So what we're looking at is elastic constant C44, density, elastic constant C12 and Poisson's ratio for 8 crystals that contain sulfur, all calculated with PBE+D3(BJ) in the unnamed code.

| crystal | C44 (GPa) | density (g/cm³) | C12 (GPa) | Poisson's ratio |
|---|---|---|---|---|
| In4SeS3 (R3m) | 11 | 4.88 | 23.6 | 0.27 |
| Hf4SeS7 (P3m1) | 12 | 6.39 | 25.6 | 0.21 |
| ZrTiS4 (P-3m1) | 16 | 3.70 | 27.5 | 0.20 |
| Ti3SeS5 (P3m1) | 21 | 3.84 | 27.8 | 0.20 |
| TiS2 (CdI2 type) | 21 | 3.45 | 28.6 | 0.19 |
| WTeS (P6_3mc) | 29 | 9.31 | 33.6 | 0.18 |
| PtW3Se6S2 (P3m1) | 20 | 9.19 | 33.6 | 0.21 |
| ZrMoS4 (P-6m2) | 8 | 4.51 | 70.4 | 0.30 |

Among these crystals, WTeS has the highest elastic constant C44, 29 GPa, while ZrMoS4 has the lowest, 8 GPa. Now compare elastic constant C44 with Poisson's ratio: crystals with a higher elastic constant C44 mostly have a lower Poisson's ratio. Against the trend, PtW3Se6S2 has a higher elastic constant C44 than ZrTiS4, 20 GPa against 16 GPa, and a Poisson's ratio that is higher, 0.21 against 0.20.